MACE-MPA-0 calculations in MACE gave the Young's modulus, Poisson's ratio and transverse speed of sound listed here for 10 crystals of space group Pmmm.

```
crystal      Young's modulus (GPa)  Poisson's ratio  transverse speed of sound (km/s)
InCuAu2                         48            0.423                              1.12
AlCuAgPt                       133            0.353                              2.10
Ti3TaSi2Ge2                    133            0.342                              2.67
CoCu2Pt                        162            0.340                              2.21
NbCoAgRh                       211            0.315                              2.81
CoNiCu2                        179            0.310                              2.78
NbCoIrRu                       330            0.304                              3.11
MnNi2Mo                        224            0.283                              3.13
BaSrCuO3                       118            0.279                              2.84
BaSrTiSnO6                     221            0.252                              3.82
```

The Young's modulus ranged from 48 GPa for InCuAu2 to 330 GPa for NbCoIrRu. On the whole, a higher transverse speed of sound went with a higher Young's modulus in this table. Against this tendency, BaSrCuO3 had a higher transverse speed of sound than CoCu2Pt (2.84 km/s and 2.21 km/s) but a lower Young's modulus (118 GPa and 162 GPa). Averaged over the 5 crystals that contain copper, the Young's modulus was 128 GPa. For the rest it was 224 GPa.